This table gives ionisation energy and electron affinity for 7 films with (11-20) faces. None of these values are measured. They come from PBEsol calculations carried out in the unnamed plane-wave code.

```
crystal	crystal structure	film	ionisation energy (eV)	electron affinity (eV)
Zn2Cd2TeS3(11-20)	P3m1	4.0 Å	6.0	3.4
NaNbO3(11-20)	R3c	5.5 Å	5.8	2.5
GaInSbAs(11-20)	P3m1	4.3 Å	5.2	3.7
Ga2SbAs(11-20)	R3m	4.2 Å	5.0	3.8
GaIn2Sb3(11-20)	P3m1	6.8 Å	4.6	4.5
CsCd4P3(11-20)	R-3m	8.7 Å	4.1	3.6
TaPC2(11-20)	R3m	6.1 Å	4.0	3.9
```

Looking at the electron affinity column, the largest value is 4.5 eV for GaIn2Sb3(11-20) and the smallest is 2.5 eV for NaNbO3(11-20). The ionisation energy and the electron affinity tend to move in opposite directions here: a higher ionisation energy usually comes with a smaller electron affinity. The trend does not hold for Ga2SbAs(11-20) and CsCd4P3(11-20). The ionisation energy is 5.0 eV for Ga2SbAs(11-20) and 4.1 eV for CsCd4P3(11-20), while the electron affinity is 3.8 eV and 3.6 eV respectively, so the electron affinity of Ga2SbAs(11-20) is larger. The mean electron affinity is 4.0 eV for the 3 crystals that contain gallium and 3.4 eV for all others.